# Calculated ionisation energy and effective electron mass for sheets that contain gallium

For 6 sheets that contain gallium, LDA calculations in GPAW yield the ionisation energy and effective electron mass shown in the table.

| crystal | form | ionisation energy (eV) | electron mass (mₑ) |
|---|---|---|---|
| GaS | 2 layers | 6.1 | 0.466 |
| Ga2SeS | 4 layers | 5.8 | 0.394 |
| GaTe | 3 layers | 4.8 | 0.248 |
| GaIn3Se3S | single layer | 6.2 | 0.176 |
| Ga5In3Se8 | single layer | 6.0 | 0.152 |
| GaSe | single layer | 6.1 | 0.145 |

In this set the effective electron mass does not follow the ionisation energy in any clear way. At 6.2 eV, the ionisation energy of GaIn3Se3S is the highest in the set. GaTe has the lowest, 4.8 eV.